This table collects the band gaps of 12 crystals of space group Pm. The values come from HSE06 calculations carried out in the unnamed code. Prior to the calculations, each structure was relaxed using PBE+D3(BJ). The mean atomic mass follows directly from each formula and is not a calculated quantity. Some of these crystals exist only on paper. Calculations of this kind do not show which of them can be made.

| crystal | band gap (eV) | mean atomic mass (u) |
|---|---|---|
| W3MoTe4Se4 | 0.00 | 122.8 |
| W3MoTe8 | 0.00 | 139.0 |
| W3MoTe7Se | 0.00 | 135.0 |
| VPtTe2Se2 | 0.00 | 109.9 |
| TiPtTe2Se2 | 0.00 | 109.3 |
| CrMoS6 | 0.71 | 42.5 |
| PtSnSe2S2 | 0.78 | 89.3 |
| WMoSe2S2 | 1.21 | 83.6 |
| WSeS | 1.28 | 98.3 |
| ZnSnO2 | 2.13 | 54.0 |
| CrTeO6 | 2.37 | 34.4 |
| CrMoO6 | 3.36 | 30.5 |

Averaged over the 3 crystals that contain oxygen, the band gap is 2.62 eV. The remaining crystals average 0.44 eV. A larger band gap generally goes with a lower mean atomic mass. The trend does not hold for WSeS against CrMoS6. Although WSeS has a larger band gap, 1.28 eV compared with 0.71 eV, its mean atomic mass of 98.3 u is higher than the 42.5 u of CrMoS6.